## Results for crystals of space group C2: band gap and mean nearest-neighbour distance

We calculated the band gap and mean nearest-neighbour distance of 15 crystals of space group C2 with PBE. The runs were done in the unnamed plane-wave code. The table below collects the results. Unlike the other columns, the mean atomic mass comes from the formula.

```
crystal       mean atomic mass (u)  band gap (eV)  mean nearest-neighbour distance (Å)
Ti2SiO6                      24.42          3.599                                1.715
Ti6WMoC2N2                   51.59          0.000                                2.051
KMnP2S7                      34.58          0.000                                2.195
Si2GeCO8                     22.40          4.508                                1.545
TaNb3N4                      64.46          0.432                                2.223
HfSi2O6                      36.74          5.030                                1.666
Si4GeC3O16                   19.87          5.149                                1.482
Nb5O12                       38.62          0.000                                1.864
ZrHf2CN2                     81.37          0.000                                2.277
Au4Br3N3                    106.96          0.000                                2.179
Ta4As3P                     122.44          0.000                                2.584
ScAlN2                       24.99          0.958                                2.082
AlInHgTe2Se2                107.93          0.817                                2.580
SiGe3Sn6Pb2                 114.39          0.000                                2.716
Au9HgSn2                    184.23          0.000                                2.915
```

We observe a positive trend between the mean nearest-neighbour distance and the mean atomic mass. Exceptions may occur. KMnP2S7 and Ti6WMoC2N2 run against this trend. KMnP2S7 has the larger mean nearest-neighbour distance (2.195 Å against 2.051 Å). Yet its mean atomic mass is lower (34.58 u against 51.59 u). The comparison of TaNb3N4 with Au4Br3N3 gives another counterexample. For TaNb3N4, the mean nearest-neighbour distance is 2.223 Å, and for Au4Br3N3, it is 2.179 Å. Despite the larger mean nearest-neighbour distance, TaNb3N4 has a mean atomic mass of 64.46 u, which is lower than the 106.96 u of Au4Br3N3. A similar mean nearest-neighbour distance does not imply a similar mean atomic mass here. KMnP2S7 and Au4Br3N3 have mean nearest-neighbour distances of 2.195 Å and 2.179 Å but mean atomic masses of 34.58 u and 106.96 u.